### Mean nearest-neighbour distance and Young's modulus across crystals of space group Cmm2

Here we collect 18 crystals of space group Cmm2. For each, the mean nearest-neighbour distance and Young's modulus were calculated with PET-MAD-S 1.6, using UPET 0.3.1.

```
crystal      mean nearest-neighbour distance (Å)  Young's modulus (GPa)
HfSiGe2O8                                  1.847                 364.89
SiGe2SnO8                                  1.846                 357.22
WSiGe2O8                                   1.843                 338.59
TiGe2SnO8                                  1.907                 312.34
Ir2RuWO8                                   1.954                 263.34
Ga3In5N8                                   2.047                 183.66
AlGa3P2N2                                  2.075                 171.93
Nb2WMo                                     2.741                 169.53
Sc3In5N8                                   2.134                 136.40
Si3Ge2PbC2                                 2.109                 124.66
Si21Ge2Sn                                  2.361                 106.47
HfSi3Ge2C2                                 2.055                 104.29
Si21GeSn2                                  2.373                 100.79
Al3GaSb2As2                                2.535                  83.69
GaIn3Sb2P2                                 2.551                  68.36
Mg5Cd3S8                                   2.468                  50.86
ZnCd3Te2S2                                 2.528                  47.05
Cs4Au4I7Br5                                2.877                  17.43
```

There is a general tendency for the mean nearest-neighbour distance to be smaller in crystals whose Young's modulus is higher. Not every pair follows this. Although Nb2WMo has a higher Young's modulus than Si21GeSn2 (169.53 GPa against 100.79 GPa), its mean nearest-neighbour distance is larger (2.741 Å against 2.373 Å). For the mean nearest-neighbour distance, the two extremes are Cs4Au4I7Br5, at 2.877 Å, and WSiGe2O8, at 1.843 Å. AlGa3P2N2 and Nb2WMo have nearly the same Young's modulus (171.93 GPa and 169.53 GPa), yet their values of mean nearest-neighbour distance differ clearly: 2.075 Å against 2.741 Å.